Transverse speed of sound, longitudinal speed of sound and lattice parameter a of crystals of space group P4/mmm from calculation

For 10 crystals of space group P4/mmm, the transverse speed of sound, longitudinal speed of sound and lattice parameter a listed here were calculated with PBEsol, using the unnamed plane-wave code. Mean atomic masses are taken from the formula rather than from the calculations.

```
crystal    transverse speed of sound (km/s)  longitudinal speed of sound (km/s)  mean atomic mass (u)  a (Å)
Al3Ni2Rh                               3.63                                6.69                  50.2   2.90
Ba2NbGaO6                              3.83                                6.57                  53.3   4.01
Al3RhIr2                               3.16                                5.76                  94.7   2.98
WMo                                    3.02                                5.69                 139.9   3.14
TaRh                                   2.49                                5.03                 141.9   2.84
TaIr                                   2.48                                4.82                 186.6   2.85
AlInIr6                                2.36                                4.82                 161.9   3.88
TaPt                                   2.58                                4.77                 188.0   2.79
AlInPt6                                2.15                                4.42                 164.0   3.93
Pb2SeS                                 1.98                                3.50                 131.4   4.25
```

- The longitudinal speed of sound ranges from 3.50 km/s for Pb2SeS to 6.69 km/s for Al3Ni2Rh.
- Where the longitudinal speed of sound is higher, the transverse speed of sound is usually higher too.
- An exception appears with TaIr and TaPt. Although TaIr has the higher longitudinal speed of sound (4.82 km/s against 4.77 km/s), its transverse speed of sound of 2.48 km/s is lower than the 2.58 km/s of TaPt.
- Splitting the table, the 3 crystals that contain rhodium average 5.83 km/s in longitudinal speed of sound, and the rest 4.94 km/s.